### Calculated distance to the site's neighbours and maximum gap near the Fermi level of bromine-doped crystals that contain sulfur

Listed below are the calculated distance to the site's neighbours and maximum gap near the Fermi level of 10 bromine-doped crystals that contain sulfur. The calculations were done with rVV10 in the unnamed plane-wave code.

\begin{tabular}{lrrrr}
\hline
crystal & crystal structure & defect & mean distance to neighbours (Å) & max. gap near the Fermi level (eV) \\
\hline
GeS2 & P4\_2/nmc & Br-doped, cell of 24 atoms & 2.5871 & 0.4 \\
SiS2 & CdI2 type & Br-doped, cell of 54 atoms & 2.6839 & 1.2 \\
ZrS3 & P2\_1/m & Br-doped, +2\% biaxial strain in the (001) plane, cell of 32 atoms & 2.7192 & 0.2 \\
As2S3 & P2\_1/c & Br-doped, cell of 40 atoms & 2.8206 & 1.1 \\
ZrHf2Se4S2 & Cm & Br-doped, cell of 27 atoms & 2.8606 & 0.7 \\
Pt2Sn3S10 & C2/m & Br-doped, cell of 45 atoms & 2.9013 & 0.8 \\
Ge3SnSe3S & Pm & Br-doped, cell of 32 atoms & 2.9760 & 0.8 \\
Ge4SnTe4S & R3m & Br-doped, cell of 30 atoms & 3.0369 & 0.7 \\
SnS & Pnma & Br-doped, +2.4\% biaxial strain in the (100) plane, cell of 32 atoms & 3.0797 & 1.0 \\
InSbTe2S & R3m & Br-doped, cell of 35 atoms & 3.1567 & 0.4 \\
\hline
\end{tabular}

The largest distance to the site's neighbours in the table belongs to Br-doped InSbTe2S, with 3.1567 Å, and the smallest distance to the site's neighbours to Br-doped GeS2, with 2.5871 Å. We find no clear connection between the distance to the site's neighbours and the maximum gap near the Fermi level for these crystals. The 4 crystals that contain tin have a mean distance to the site's neighbours of 2.9985 Å, compared with 2.8047 Å for the remaining crystals.